# Computed shear modulus and lattice parameter a for crystals with the rock-salt structure

Below are shear modulus and lattice parameter a of 12 crystals with the rock-salt structure. The values come from MACE-MPA-0 calculations run in MACE.

| crystal | shear modulus (GPa) | a (Å) |
|---|---|---|
| ScN | 163.7 | 4.516 |
| CdTe | 19.0 | 6.144 |
| InSe | 16.2 | 5.961 |
| InN | 94.1 | 4.694 |
| TiN | 163.9 | 4.240 |
| CdSe | 26.3 | 5.742 |
| AlP | 51.4 | 5.065 |
| TaC | 213.8 | 4.470 |
| TiSi | 39.1 | 5.051 |
| TaSi | 102.9 | 5.073 |
| HfN | 128.6 | 4.534 |
| AlSe | 26.2 | 5.455 |

Of all entries, TaC shows the highest shear modulus (213.8 GPa) and InSe the lowest (16.2 GPa). In most pairs of crystals, the one with the larger lattice parameter a has the lower shear modulus. The tendency does not hold for TaSi and TiSi. Despite a larger lattice parameter a (5.073 Å against 5.051 Å), TaSi has a higher shear modulus, 102.9 GPa against 39.1 GPa. The lattice parameter a of TaC and HfN is almost equal, 4.470 Å and 4.534 Å. Their shear modulus differs clearly: 213.8 GPa against 128.6 GPa. Mean shear modulus: 22.9 GPa for the 3 crystals that contain selenium, 108.5 GPa for the rest.